The table below lists the band gap and volume per atom of 6 crystals of space group R3m that contain oxygen, as calculated with PBE+D3 in SIESTA. The mean atomic mass is included for reference. It is obtained from the formula, not from the calculations.

```
crystal   band gap (eV)  volume per atom (Å³)  mean atomic mass (u)
Mg3Al2O6          3.507                10.737                  20.3
LiNO3             2.213                10.787                  13.8
MgZnO2            1.754                12.220                  30.4
KClO3             4.528                15.916                  24.5
RbClO3            4.684                17.163                  33.8
CsClO3            4.820                19.170                  43.3
```

A larger volume per atom tends to go with a higher mean atomic mass in this table. LiNO3 and Mg3Al2O6 run against this tendency. Although LiNO3 has the larger volume per atom (10.787 Å³, compared with 10.737 Å³ for Mg3Al2O6), its mean atomic mass of 13.8 u is lower than the 20.3 u of Mg3Al2O6. The mean volume per atom is 17.416 Å³ among the 3 crystals that contain chlorine and 11.248 Å³ among those that do not.